Calculated Fermi velocities for crystals of the NiAs type

Below are the calculated Fermi velocities of 11 crystals of the NiAs type. The calculations used SCAN as implemented in VASP. The geometries of the crystals come from an earlier relaxation with r2SCAN. The mean atomic mass depends only on the formula of a crystal and is therefore not part of the calculated results.

| crystal | mean Fermi velocity (×10⁵ m/s) | mean atomic mass (u) |
|---|---|---|
| AuSn | 11.67 | 157.8 |
| SiSn | 10.66 | 73.4 |
| PtSn | 10.24 | 156.9 |
| PtSi | 9.57 | 111.6 |
| PdBi | 8.69 | 157.7 |
| PtGe | 8.10 | 133.9 |
| PtPb | 8.01 | 201.1 |
| InAs | 7.80 | 94.9 |
| PtSb | 7.58 | 158.4 |
| CrTe | 4.61 | 89.8 |
| TaN | 4.07 | 97.5 |

No clear connection between Fermi velocity and mean atomic mass can be seen among these crystals. With Fermi velocities of 8.10 ×10⁵ m/s and 8.01 ×10⁵ m/s, PtGe and PtPb are almost alike in this respect, but the mean atomic mass is 133.9 u for PtGe and 201.1 u for PtPb. The Fermi velocity ranges from 4.07 ×10⁵ m/s for TaN to 11.67 ×10⁵ m/s for AuSn.